## Table of formation energy and degree of spin polarisation near the Fermi level for crystals that contain sulfur

Using PBEsol in GPAW, we calculate the formation energy and degree of spin polarisation near the Fermi level for each of 20 crystals that contain sulfur. The table shows the values.

```json
[
  {"crystal": "BaVS3", "structure": "P6_3/mmc", "formation energy (eV/atom)": -1.442, "degree of spin polarisation (%)": 81.44},
  {"crystal": "GaIn2FeS6", "structure": "P-6m2", "formation energy (eV/atom)": -0.464, "degree of spin polarisation (%)": 79.58},
  {"crystal": "HfVS4", "structure": "R-3m", "formation energy (eV/atom)": -0.926, "degree of spin polarisation (%)": 65.58},
  {"crystal": "Ga2NiSe2S2", "structure": "C2", "formation energy (eV/atom)": -0.452, "degree of spin polarisation (%)": 60.00},
  {"crystal": "FeCu2SnS4", "structure": "I-42m", "formation energy (eV/atom)": -0.362, "degree of spin polarisation (%)": 51.06},
  {"crystal": "Sr2CdMoS6", "structure": "I4/m", "formation energy (eV/atom)": -1.007, "degree of spin polarisation (%)": 42.27},
  {"crystal": "Co3Pb2S2", "structure": "R-3m", "formation energy (eV/atom)": -0.275, "degree of spin polarisation (%)": 42.27},
  {"crystal": "Mn3HgTe3S", "structure": "P3m1", "formation energy (eV/atom)": 0.006, "degree of spin polarisation (%)": 39.94},
  {"crystal": "Mn4CdP4S", "structure": "I4/mmm", "formation energy (eV/atom)": 0.027, "degree of spin polarisation (%)": 39.26},
  {"crystal": "Ba2CeMoS6", "structure": "P4/mmm", "formation energy (eV/atom)": -1.439, "degree of spin polarisation (%)": 33.67},
  {"crystal": "Ti3MnS6", "structure": "R-3", "formation energy (eV/atom)": -1.343, "degree of spin polarisation (%)": 22.15},
  {"crystal": "LiMnAgS2", "structure": "I-4m2", "formation energy (eV/atom)": -0.322, "degree of spin polarisation (%)": 19.67},
  {"crystal": "La2NbCoS6", "structure": "P4/mmm", "formation energy (eV/atom)": -1.282, "degree of spin polarisation (%)": 16.69},
  {"crystal": "MnReS4", "structure": "P2/m", "formation energy (eV/atom)": -0.578, "degree of spin polarisation (%)": 14.74},
  {"crystal": "Ca2CeWS6", "structure": "P4/mmm", "formation energy (eV/atom)": -1.069, "degree of spin polarisation (%)": 11.44},
  {"crystal": "HfMoS4", "structure": "P-4m2", "formation energy (eV/atom)": -0.783, "degree of spin polarisation (%)": 8.99},
  {"crystal": "RuPbSO3", "structure": "Amm2", "formation energy (eV/atom)": -0.678, "degree of spin polarisation (%)": 8.09},
  {"crystal": "Co2SO", "structure": "P3m1", "formation energy (eV/atom)": -0.530, "degree of spin polarisation (%)": 4.32},
  {"crystal": "Co3PtGeS2", "structure": "R-3m", "formation energy (eV/atom)": -0.131, "degree of spin polarisation (%)": 0.84},
  {"crystal": "BaMnS3", "structure": "P6_3/mmc", "formation energy (eV/atom)": -1.244, "degree of spin polarisation (%)": 0.41}
]
```

We find no clear link between degree of spin polarisation near the Fermi level and formation energy here. The degree of spin polarisation near the Fermi level is highest for BaVS3, at 81.44 %, and lowest for BaMnS3, at 0.41 %.